## Volumes per atom across a set of crystals of three elements

For 7 crystals of three elements I calculated the volumes per atom with r2SCAN, using VASP 6.6.1. The results are in the table. The mean atomic mass was not a result of the calculations but followed from the formula.

```
crystal   structure  volume per atom (Å³)  mean atomic mass (u)
Be4Te3Se      P-43m                21.283                  62.2
CsAuCl3      I4/mmm                30.430                  87.2
GaRu2P         P2_1                13.749                  75.7
SrAg2Si2     I4/mmm                20.201                  71.9
Hf3CN2         Cmmm                11.793                  95.9
MgCu7O8          Cm                11.262                  37.3
Ta3CS2         Amm2                15.596                 103.2
```

I could not see any clear link between the mean atomic mass and the volume per atom in these results. The volume per atom ranged from 11.262 Å³ for MgCu7O8 up to 30.430 Å³ for CsAuCl3.